A table of computed Debye temperature, longitudinal speed of sound, formation energy and lattice parameter a for crystals of the Cu3Au type

The table lists 8 crystals of the Cu3Au type with their Debye temperature, longitudinal speed of sound, formation energy and lattice parameter a. We calculated these values with MACE-MPA-0, using MACE 0.3.16.

```json
[
  {"crystal": "TiAl3", "elastic Debye temperature (K)": 582.3, "longitudinal speed of sound (km/s)": 7.7, "formation energy (eV/atom)": -0.3880, "a (Å)": 3.9601},
  {"crystal": "ZrAl3", "elastic Debye temperature (K)": 493.3, "longitudinal speed of sound (km/s)": 6.7, "formation energy (eV/atom)": -0.4711, "a (Å)": 4.0934},
  {"crystal": "HfAl3", "elastic Debye temperature (K)": 421.8, "longitudinal speed of sound (km/s)": 5.7, "formation energy (eV/atom)": -0.3791, "a (Å)": 4.0728},
  {"crystal": "VPd3", "elastic Debye temperature (K)": 404.9, "longitudinal speed of sound (km/s)": 5.4, "formation energy (eV/atom)": -0.2341, "a (Å)": 3.9114},
  {"crystal": "Ni3Tc", "elastic Debye temperature (K)": 397.5, "longitudinal speed of sound (km/s)": 5.5, "formation energy (eV/atom)": 0.1589, "a (Å)": 3.6302},
  {"crystal": "MnPd3", "elastic Debye temperature (K)": 316.6, "longitudinal speed of sound (km/s)": 4.6, "formation energy (eV/atom)": -0.2551, "a (Å)": 3.9491},
  {"crystal": "CuPt3", "elastic Debye temperature (K)": 277.0, "longitudinal speed of sound (km/s)": 4.2, "formation energy (eV/atom)": -0.1036, "a (Å)": 3.8886},
  {"crystal": "CaPb3", "elastic Debye temperature (K)": 137.1, "longitudinal speed of sound (km/s)": 2.5, "formation energy (eV/atom)": -0.3215, "a (Å)": 4.9509}
]
```

A higher formation energy usually goes with a smaller lattice parameter a in this set. Compare CaPb3 with TiAl3. The formation energy is higher for CaPb3 (-0.3215 eV/atom against -0.3880 eV/atom). The lattice parameter a is larger for CaPb3 (4.9509 Å against 3.9601 Å). At 0.1589 eV/atom, Ni3Tc shows the highest formation energy of the set. ZrAl3 shows the lowest, with -0.4711 eV/atom. Averaged over the 3 crystals that contain aluminium, the formation energy is -0.4127 eV/atom. The other crystals give a mean of -0.1511 eV/atom. Along the series TiAl3 -0.3880 eV/atom, ZrAl3 -0.4711 eV/atom, HfAl3 -0.3791 eV/atom, one element moves down its group. The formation energy does not change in one direction throughout.